Computed minimum direct gap, ionisation energy and electron affinity for a set of films that contain sulfur

The table below lists the minimum direct gap, ionisation energy and electron affinity of 8 films that contain sulfur. All values were calculated with LDA in CP2K 2026.2. Before these calculations were made, the structures were relaxed with HSE06.

```
crystal             crystal structure    film  minimum direct gap (eV)  ionisation energy (eV)  electron affinity (eV)
AlAgHg2S4(100)                  I-42m  11.5 Å                    1.150                     6.3                    5.22
Mg2CdSeS2(100)                 Cmc2_1  18.5 Å                    2.201                     6.2                    3.97
Zn3HgS4(11-20)                   P3m1   7.7 Å                    1.812                     6.1                    4.30
Zn2Cd3Te3S2(11-20)                R3m   4.3 Å                    2.236                     5.8                    3.58
Cd3Hg2SeS4(100)                 I-4m2   4.2 Å                    1.488                     5.7                    4.20
YS2(010)                         C2/m   4.3 Å                    1.929                     5.5                    3.71
Bi2SO2(100)                      Pnnm   5.7 Å                    1.438                     5.5                    4.26
Ag2SnSeS2(100)                 Cmc2_1  18.3 Å                    0.514                     5.5                    4.94
```

There is a general tendency for the electron affinity to be smaller where the minimum direct gap is larger. The tendency does not hold for every pair. Compare AlAgHg2S4(100) and Ag2SnSeS2(100): AlAgHg2S4(100) has the larger minimum direct gap (1.150 eV against 0.514 eV), while its electron affinity is larger (5.22 eV against 4.94 eV). If we separate the 3 crystals that contain cadmium from the rest, we find an average electron affinity of 3.92 eV for this group and 4.49 eV for the remaining crystals.